## Minimum direct gap, volume per atom and density across crystals that contain chlorine

The table lists minimum direct gap, volume per atom and density for 13 crystals that contain chlorine, calculated at the PBE level with Quantum ESPRESSO 7.5.

```
crystal	structure	minimum direct gap (eV)	volume per atom (Å³)	density (g/cm³)
Y4PClO4	C2/m	0.744	18.084	4.463
Ag2BrCl	R-3m	0.755	23.460	5.859
KCuCl2	P4/mmm	0.827	24.303	2.964
LuBi2ClO4	P4/mmm	1.665	16.769	8.570
LiScAg2Cl6	Fm-3m	1.712	23.855	3.344
HgCl2	I-42d	2.089	36.686	4.096
Tl3BrCl2	P-6m2	2.200	35.707	5.921
CsPbCl3	Amm2	2.386	36.702	4.040
K6CdCl8	Fm-3m	4.090	33.244	2.100
Rb2BrCl	P4mm	4.167	34.441	3.451
K3BrCl2	P-6m2	4.319	34.182	2.171
Cs2BrCl	P4mm	4.433	39.586	3.997
CsCl	CsCl type	5.026	37.035	3.774
```

A larger volume per atom tends to go with a larger minimum direct gap. Compared with K6CdCl8, HgCl2 has a larger volume per atom, 36.686 Å³ against 33.244 Å³, but a smaller minimum direct gap, 2.089 eV against 4.090 eV. The trend also fails for CsPbCl3 versus K3BrCl2, where the larger volume per atom of CsPbCl3 (36.702 Å³ vs. 34.182 Å³) is accompanied by a smaller minimum direct gap (2.386 eV vs. 4.319 eV). Despite similar volumes per atom, 36.686 Å³ and 37.035 Å³, the minimum direct gap of HgCl2 (2.089 eV) differs clearly from that of CsCl (5.026 eV). The volume per atom ranges from 16.769 Å³ for LuBi2ClO4 to 39.586 Å³ for Cs2BrCl.

Some of these crystals exist only on paper, and calculations of this kind do not show whether all can be made.